Below are 17 crystals that contain bismuth with their formation energy, band gap and effective hole mass, all computed with HSE06 using VASP.

```
crystal         structure  formation energy (eV/atom)  band gap (eV)  hole mass (mₑ)
Ge2Bi2O7            Fd-3m                      -1.432          3.837           2.574
Li3BiO4             I-42m                      -1.539          3.122           1.192
Ba2BiPO6            Fm-3m                      -2.196          3.910           1.078
Ba4BiPS              I4mm                      -1.259          1.047           0.684
Ba2BiSbO6             R-3                      -2.097          2.885           0.683
Ba4BiPSe             I4mm                      -1.178          0.771           0.626
Ba2BiAsO6           Fm-3m                      -2.002          2.616           0.620
NbRuBi       half-Heusler                      -0.276          1.116           0.588
GaBiTeO6             P312                      -1.404          3.647           0.559
LaBiTeO2             I4mm                      -2.034          1.420           0.530
Ba4BiPO              I4mm                      -1.598          1.149           0.314
Ba2Ca2BiPS           I4mm                      -1.388          0.972           0.299
Ba2Ca2BiAsS          I4mm                      -1.462          1.033           0.286
NaBeBi           P6_3/mmc                      -0.080          1.287           0.191
CsNa2Bi           Heusler                      -0.399          0.553           0.135
MgSnBiP        I2_12_12_1                      -0.168          0.472           0.116
ZnSiBiSb       I2_12_12_1                       0.075          0.407           0.061
```

In this table, a larger band gap usually comes with a larger effective hole mass. Not every pair fits. Although the band gap of NaBeBi is larger than that of Ba4BiPSe (1.287 eV, 0.771 eV), its effective hole mass, 0.191 mₑ, is smaller than the 0.626 mₑ of Ba4BiPSe. Mean effective hole mass: 0.944 mₑ for the 8 crystals that contain oxygen, 0.332 mₑ for the remaining ones. With almost equal band gaps, 3.837 eV for Ge2Bi2O7 and 3.910 eV for Ba2BiPO6, the two crystals still differ clearly in effective hole mass: 2.574 mₑ against 1.078 mₑ.